Crystals that contain sulfur: mean nearest-neighbour distance, transverse speed of sound and shear modulus

Take 11 crystals that contain sulfur. Their mean nearest-neighbour distance, transverse speed of sound and shear modulus, as listed below, were obtained from PET-MAD-S 1.6 calculations in UPET 0.3.1.

```
crystal	structure	mean nearest-neighbour distance (Å)	transverse speed of sound (km/s)	shear modulus (GPa)
Zn2BeS3	Imm2	2.19	3.46	44.0
PtSnS4	Imma	2.43	2.32	29.3
K2SeS2	Cmc2_1	2.65	2.12	11.7
PtMoS4	Imma	2.41	2.11	26.4
Mg3Cd5SeS7	R3m	2.50	2.04	16.4
Pb2SeS3	Fmm2	2.47	1.90	23.7
Rb2Na2Se3S3	Cm	2.61	1.79	10.3
GaInAu2S6	P1	2.37	1.78	17.8
Mg2HgTe2S	P3m1	2.67	1.76	15.0
Pt2TeSe2S	Cm	2.51	1.64	23.1
Sn2Pb4TeSe2S3	Cm	2.86	1.62	18.1
```

Now compare the shear modulus with the mean nearest-neighbour distance. Crystals whose shear modulus is higher mostly have a smaller mean nearest-neighbour distance. This is a tendency, not a strict rule. Pb2SeS3 and GaInAu2S6 break the pattern. The shear modulus of Pb2SeS3 is higher: 23.7 GPa against 17.8 GPa. But its mean nearest-neighbour distance is larger: 2.47 Å against 2.37 Å. Take the 6 crystals that contain selenium as one group. Their shear modulus averages 17.2 GPa. Everything else averages 26.5 GPa.